Using PBE+D3(BJ) as implemented in VASP, the maximum shift of a host atom and defect formation energy were computed for 12 point defects in crystals that contain selenium. The table summarizes these values.

```
crystal,crystal structure,defect,max. shift of a host atom (Å),defect formation energy (eV)
Ga3InSe4,P3m1,"In vacancy, −1% biaxial strain in the (0001) plane, cell of 31 atoms",1.19,2.87
Sn2SeS3,P3m1,"Sn vacancy (next to 3 S and 3 Se), cell of 23 atoms",0.98,2.83
Sb2TeSe2,R3m,"Sb interstitial, cell of 36 atoms",0.82,2.56
Sn2Se3S,P3m1,"Se vacancy (site 3 of 3), cell of 23 atoms",0.61,1.34
Ti2Pt3Se10,P-3m1,"Se vacancy (site 1 of 5), cell of 44 atoms",0.39,2.32
PtSe2,CdI2 type,"Pt interstitial, −2% biaxial strain in the (0001) plane, cell of 28 atoms",0.26,2.32
HfSeS,P2/m,"Hf vacancy (next to 2 S and 4 Se), cell of 23 atoms",0.18,7.76
PtSnSe2S2,P3m1,"Sn-on-S antisite (site 1 of 2), cell of 24 atoms",0.15,1.68
ZrHf3Se8,P-3m1,"Hf vacancy (site 1 of 2), cell of 35 atoms",0.14,7.27
Mo2Se3S,P3m1,"Mo vacancy (next to 3 S and 3 Se), cell of 23 atoms",0.11,5.82
WSe2,P6_3/mmc,"H interstitial, cell of 25 atoms",0.09,1.08
ZrHfSe4,P-3m1,"Se vacancy (next to 3 Hf), +1.5% biaxial strain in the (0001) plane, cell of 23 atoms",0.08,3.92
```

Of all the entries, the Se vacancy in ZrHfSe4 shows the smallest maximum shift of a host atom and the In vacancy in Ga3InSe4 the largest, with values of 0.08 Å and 1.19 Å respectively. In this table, the maximum shift of a host atom and the defect formation energy show no clear relation to each other. The 3 crystals that contain hafnium have a mean maximum shift of a host atom of 0.13 Å, compared with 0.51 Å for the others. Defect energies here refer to neutral defects and to atoms exchanged with the pure elements.